## The work function, mean nearest-neighbour distance, density of states near the Fermi level and surface energy of films with (001) faces that contain palladium

We calculate the work function, mean nearest-neighbour distance, density of states near the Fermi level and surface energy of 7 films with (001) faces that contain palladium with PBEsol, using VASP 6.6.1, and collect the values in the table below.

```
crystal        crystal structure    film  work function (eV)  mean nearest-neighbour distance (Å)  DOS within 0.2 eV of the Fermi level (states/eV per atom)  surface energy (J/m²)
Pd(001)                      fcc  11.6 Å                5.23                                 2.72                                                        2.1                    1.9
PdSb2(001)                  Pa-3   9.7 Å                4.32                                 2.63                                                        0.4                    0.7
Ni2PdSb4(001)               C2/m   5.3 Å                4.39                                 2.57                                                        0.4                    0.4
Ti2Pd3(001)                 Cmcm   9.1 Å                4.44                                 2.57                                                        0.9                    1.8
PdSe2(001)                  Pa-3  12.5 Å                4.91                                 2.46                                                        0.5                    0.4
Co3Pd2(001)                 C2/m  12.3 Å                4.58                                 2.46                                                        1.1                    2.3
Ni2Pd(001)                  C2/c   4.2 Å                5.20                                 2.46                                                        1.9                    1.9
```

The table shows a general tendency for the density of states near the Fermi level to increase along with the work function, although not in every case. An exception is PdSe2(001): its work function of 4.91 eV is larger than that of Ti2Pd3(001) (4.44 eV), while its density of states near the Fermi level of 0.5 states/eV per atom is lower than that of Ti2Pd3(001) (0.9 states/eV per atom).